For 11 crystals of space group R-3 that contain oxygen, the table gives the band gaps as we calculate them with PBE, using FLEUR. The mean atomic mass does not come from the calculations: it follows from the formula.

| crystal | band gap (eV) | mean atomic mass (u) |
|---|---|---|
| MgSiO3 | 5.71 | 20 |
| MgGeO3 | 3.66 | 29 |
| LiNbO3 | 3.95 | 30 |
| Sc3GaO6 | 4.22 | 30 |
| MnNiO3 | 0.86 | 32 |
| MgSnO3 | 2.58 | 38 |
| NaSbO3 | 2.69 | 39 |
| NbCuO3 | 1.24 | 41 |
| Li2TaSbO6 | 2.95 | 41 |
| Ba2TaBiO6 | 2.61 | 76 |
| Hf8O13 | 0.94 | 78 |

The band gap is largest for MgSiO3, at 5.71 eV, and smallest for MnNiO3, at 0.86 eV. Crystals with a larger band gap mostly have a lower mean atomic mass. Ba2TaBiO6 and MnNiO3 go against this tendency. The band gap of Ba2TaBiO6 is larger (2.61 eV against 0.86 eV), yet its mean atomic mass is higher (76 u against 32 u). The comparison of Li2TaSbO6 with MgSnO3 gives a further exception. Although Li2TaSbO6 has the larger band gap, with 2.95 eV against 2.58 eV, its mean atomic mass (41 u) is higher than the value for MgSnO3 (38 u). The mean band gap comes to 3.98 eV for the 3 crystals that contain magnesium and to 2.43 eV for the others.